### Single layers: effective electron mass, band gap and ionisation energy

The table lists the effective electron mass, band gap and ionisation energy of 8 single layers, calculated with LDA in GPAW. All values refer to crystal structures that had been relaxed with r2SCAN in an earlier step.

| crystal | electron mass (mₑ) | band gap (eV) | ionisation energy (eV) |
|---|---|---|---|
| CdI2 | 0.676 | 2.514 | 6.427 |
| VReSe4 | 0.630 | 0.950 | 5.361 |
| Mo2TeS3 | 0.488 | 1.377 | 5.683 |
| WMoSe4 | 0.419 | 1.448 | 5.524 |
| WMoS4 | 0.374 | 1.651 | 6.075 |
| WMoSe2S2 | 0.397 | 1.556 | 5.762 |
| AlGa3In4Se2S6 | 0.211 | 1.764 | 6.341 |
| VReTe4 | 0.894 | 0.600 | 4.941 |

The ionisation energy ranges from 4.941 eV for VReTe4 to 6.427 eV for CdI2. Band gap and ionisation energy are positively correlated in this set: crystals whose band gap is larger mostly have a higher ionisation energy. The trend does not hold for WMoSe4 and Mo2TeS3. Although the band gap of WMoSe4, 1.448 eV, is larger than that of Mo2TeS3, 1.377 eV, the ionisation energy of WMoSe4 (5.524 eV) is lower than that of Mo2TeS3 (5.683 eV).